We calculated the minimum optical phonon frequency, bulk modulus, formation energy and band gap for 9 crystals of space group Cm, using PBEsol in the unnamed code, and collected the results in the table that follows.

| crystal | min. optical phonon at Γ (cm⁻¹) | bulk modulus (GPa) | formation energy (eV/atom) | band gap (eV) |
|---|---|---|---|---|
| TaNbBi2 | 56.9 | 125 | 0.3755 | 0.00 |
| CdCu2SiTe3Se | 42.0 | 59 | -0.1809 | 0.29 |
| GaIn4Sb3As2 | 35.2 | 48 | -0.1076 | 0.00 |
| ScAlIn2N4 | 92.7 | 150 | -0.7445 | 1.29 |
| Sc2GaIn2N5 | 112.9 | 196 | -0.7298 | 1.68 |
| Cu2HgSiTeSeS2 | 26.0 | 69 | -0.2851 | 0.30 |
| Ga3BSb3N | 35.6 | 56 | 0.1514 | 0.00 |
| Al5Ga3As4N4 | 35.2 | 96 | -0.2318 | 0.00 |
| MgZn3Se4 | 49.9 | 59 | -0.7897 | 1.45 |

The mean band gap is 0.99 eV for the 3 crystals that contain indium and 0.34 eV for all the rest. If you sort by formation energy, the band gaps tend to drop as you go, so a higher formation energy mostly goes with a smaller band gap. The tendency does not hold for every pair. CdCu2SiTe3Se has the higher formation energy (-0.1809 eV/atom against -0.2318 eV/atom for Al5Ga3As4N4), yet its band gap of 0.29 eV is larger than that of Al5Ga3As4N4, at 0.00 eV.